**Crystals with the fluorite structure: density of states near the Fermi level and Fermi velocity**

LDA calculations in Elk gave the density of states near the Fermi level and Fermi velocity listed here for 10 crystals with the fluorite structure. Relaxation of the structures was done earlier with r2SCAN, not with the method used here. The mean atomic mass follows from the formula alone and was not calculated.

```
crystal	mean atomic mass (u)	DOS within 0.2 eV of the Fermi level (states/eV per atom)	mean Fermi velocity (×10⁵ m/s)
ZrS2	51.8	0.2	3.1
YH2	30.3	0.2	6.1
ScH2	15.7	0.2	5.4
CdH2	38.1	0.3	6.9
NiSi2	38.3	0.3	6.7
LaH2	47.0	0.3	4.9
CoSi2	38.4	0.3	7.6
PtPb2	203.2	0.5	8.6
PtO2	75.7	0.5	4.9
TiH2	16.6	0.6	1.9
```

Across these crystals, mean atomic mass and Fermi velocity do not follow each other in any clear way. Of all entries, PtPb2 has the highest Fermi velocity (8.6 ×10⁵ m/s) and TiH2 the lowest Fermi velocity (1.9 ×10⁵ m/s). With one element replaced by the next in its group, the Fermi velocity follows no single direction: ScH2 5.4 ×10⁵ m/s, YH2 6.1 ×10⁵ m/s, LaH2 4.9 ×10⁵ m/s.